Calculated mean nearest-neighbour distance and work function for sheets that contain sulfur

Below you will find 8 sheets that contain sulfur with their mean nearest-neighbour distance and work function, all of them computed with PBEsol in VASP.

```
crystal,mean nearest-neighbour distance (Å),work function (eV)
Ta2WS6,2.42,5.9
TiTaSe2S2,2.47,5.7
Zr2Sn2Te3SeS4,2.65,5.5
ReSnS4,2.42,5.5
Zr2Hf2Te4Se3S,2.69,5.0
Zr3Te2Se3S,2.67,5.0
W2SnTe3Se2S,2.58,4.7
ReW2S6,2.40,4.0
```

The smallest work function belongs to ReW2S6, at 4.0 eV. The largest belongs to Ta2WS6, at 5.9 eV. Comparing the work function with the mean nearest-neighbour distance, there is no clear relation between them for this set of crystals.